This table covers 12 films with (010) faces that contain nitrogen. It gives their ionisation energy, electron affinity and minimum direct gap, calculated with HSE06@PBE. The program was GPAW 26.7.0. The geometries come from an earlier relaxation with r2SCAN.

| crystal | crystal structure | film | ionisation energy (eV) | electron affinity (eV) | minimum direct gap (eV) |
|---|---|---|---|---|---|
| KCSN(010) | Pbcm | 13.1 Å | 6.7 | 1.31 | 5.4 |
| MgSiN2(010) | Pna2_1 | 9.7 Å | 6.4 | 2.13 | 4.5 |
| NaNO2(010) | Imm2 | 5.4 Å | 7.7 | 3.19 | 4.5 |
| Si2N2O(010) | Cmc2_1 | 5.5 Å | 7.2 | 3.15 | 4.2 |
| MgCd2C3N6(010) | C2/m | 15.5 Å | 5.7 | 2.32 | 3.5 |
| Al2PN(010) | Cm | 15.6 Å | 6.0 | 2.82 | 3.4 |
| B4PN3(010) | Cm | 6.8 Å | 6.4 | 4.02 | 2.9 |
| AlBN2(010) | Cm | 4.0 Å | 5.7 | 3.15 | 2.5 |
| YGaIn2N4(010) | Cm | 3.6 Å | 5.0 | 2.48 | 2.5 |
| InAlN2(010) | Cm | 6.6 Å | 6.1 | 3.94 | 2.2 |
| AlB3P2N2(010) | Cm | 7.6 Å | 5.3 | 3.65 | 1.9 |
| CaLiN(010) | Pnma | 5.4 Å | 4.0 | 2.53 | 1.6 |

The highest ionisation energy belongs to NaNO2(010), at 7.7 eV. The lowest ionisation energy belongs to CaLiN(010), at 4.0 eV. The minimum direct gap and the ionisation energy tend to rise together. A larger minimum direct gap usually comes with a higher ionisation energy. Compare MgCd2C3N6(010) and InAlN2(010). The minimum direct gap of MgCd2C3N6(010) is larger: 3.5 eV against 2.2 eV. But its ionisation energy is lower: 5.7 eV against 6.1 eV.